For 9 sheets that contain germanium, we collect here the ionisation energy and electron affinity as calculated with rVV10 using VASP.

| crystal | form | ionisation energy (eV) | electron affinity (eV) |
|---|---|---|---|
| Cr2SiGeSe6 | single layer | 5.748 | 4.880 |
| Sc2Ge2Se5 | 2 layers | 5.971 | 5.046 |
| Ge2SeS | 4 layers | 4.930 | 3.754 |
| Ge2BrN | single layer | 5.662 | 4.534 |
| GeS | 2 layers | 5.128 | 3.564 |
| GeSbTe3 | single layer | 5.137 | 4.520 |
| Cr2SiGeTe6 | 2 layers | 5.144 | 4.720 |
| GeSe | single layer | 4.776 | 3.557 |
| GeBiTe3 | 4 layers | 5.080 | 4.901 |

The ionisation energy and the electron affinity tend to rise together, with a higher ionisation energy generally accompanied by a larger electron affinity. Not every crystal follows this pattern. Compare Ge2BrN and GeBiTe3, whose ionisation energy values are 5.662 eV and 5.080 eV, respectively. Although the ionisation energy of Ge2BrN is higher, its electron affinity (4.534 eV) is smaller than that of GeBiTe3 (4.901 eV). GeS and GeSbTe3 have nearly the same ionisation energy (5.128 eV and 5.137 eV), yet their electron affinity values differ clearly, at 3.564 eV and 4.520 eV. The ionisation energy spans from 4.776 eV for GeSe up to 5.971 eV for Sc2Ge2Se5.